# Crystals of two elements compared by isotopically pure lattice thermal conductivity at 300 K and volume per atom

Here we collect calculated isotopically pure lattice thermal conductivity at 300 K and volume per atom for 12 crystals of two elements. The calculations used PET-MAD-S 1.6+D3(BJ) and were run in UPET. The mean atomic mass is included for reference. It is fixed by the formula, not computed.

| crystal | structure | lattice thermal conductivity at 300 K, single isotopes (W/(m K)) | volume per atom (Å³) | mean atomic mass (u) |
|---|---|---|---|---|
| SiO2 | rutile | 80.58 | 7.7 | 20.03 |
| HfS2 | R-3m | 12.77 | 22.8 | 80.87 |
| CdI2 | R-3m | 1.20 | 35.6 | 122.07 |
| HfSe2 | CdI2 type | 6.04 | 25.1 | 112.14 |
| BeSe | P-3m1 | 43.54 | 18.1 | 43.99 |
| AlP | wurtzite | 121.22 | 20.3 | 28.98 |
| BeS | P-3m1 | 59.84 | 15.6 | 20.54 |
| MgS | P4_2/mnm | 17.81 | 23.3 | 28.18 |
| BaF2 | fluorite | 9.38 | 19.6 | 58.44 |
| NiO2 | CdI2 type | 276.12 | 9.9 | 30.23 |
| HfS2 | Fd-3m | 5.61 | 22.6 | 80.87 |
| ZnTe | wurtzite | 29.19 | 28.0 | 96.49 |

The volume per atom ranges from 7.7 Å³ for SiO2 to 35.6 Å³ for CdI2. Crystals with a larger volume per atom mostly have a higher mean atomic mass as well, though this is a tendency and not a strict rule. MgS and BaF2 go against this trend. MgS has the larger volume per atom of the two (23.3 Å³ against 19.6 Å³), yet its mean atomic mass (28.18 u) is lower than that of BaF2 (58.44 u). The same kind of deviation appears when AlP is compared with BeSe. The volume per atom is larger for AlP than for BeSe, at 20.3 Å³ and 18.1 Å³ respectively, whereas the mean atomic mass is lower for AlP than for BeSe, at 28.98 u against 43.99 u.